Listed below are 11 crystals that contain indium with their density of states near the Fermi level, mean nearest-neighbour distance and transverse speed of sound. All values were calculated with PBEsol in Quantum ESPRESSO 7.5.

\begin{tabular}{lrrrr}
\hline
crystal & structure & DOS within 0.2 eV of the Fermi level (states/eV per atom) & mean nearest-neighbour distance (Å) & transverse speed of sound (km/s) \\
\hline
Ti3InC & Pm-3m & 0.674 & 2.27 & 4.1 \\
Mn3InC & Pm-3m & 0.899 & 2.09 & 3.7 \\
YIn3N4 & Pm-3m & 0.097 & 2.35 & 3.7 \\
LiIn2Ru & Heusler & 0.493 & 2.78 & 2.3 \\
In2Ru & Fddd & 0.128 & 2.77 & 2.3 \\
SrIn2H2 & P-3m1 & 0.055 & 2.06 & 2.3 \\
TaInNi2 & Heusler & 0.569 & 2.64 & 2.2 \\
InAs & rock salt & 0.567 & 2.83 & 2.0 \\
InAgSe2 & R-3m & 0.339 & 2.79 & 1.6 \\
YInAu2 & Heusler & 0.410 & 2.98 & 1.5 \\
In2Au & antifluorite & 0.340 & 2.83 & 1.5 \\
\hline
\end{tabular}

A clear difference in transverse speed of sound (3.7 km/s against 2.3 km/s) is found between Mn3InC and SrIn2H2, even though their mean nearest-neighbour distances (2.09 Å and 2.06 Å) are close. A tendency can be seen for the transverse speed of sound to be lower where the mean nearest-neighbour distance is larger. This does not hold for YIn3N4 and SrIn2H2. The mean nearest-neighbour distance of YIn3N4 is larger (2.35 Å against 2.06 Å), but its transverse speed of sound is higher, at 3.7 km/s against 2.3 km/s.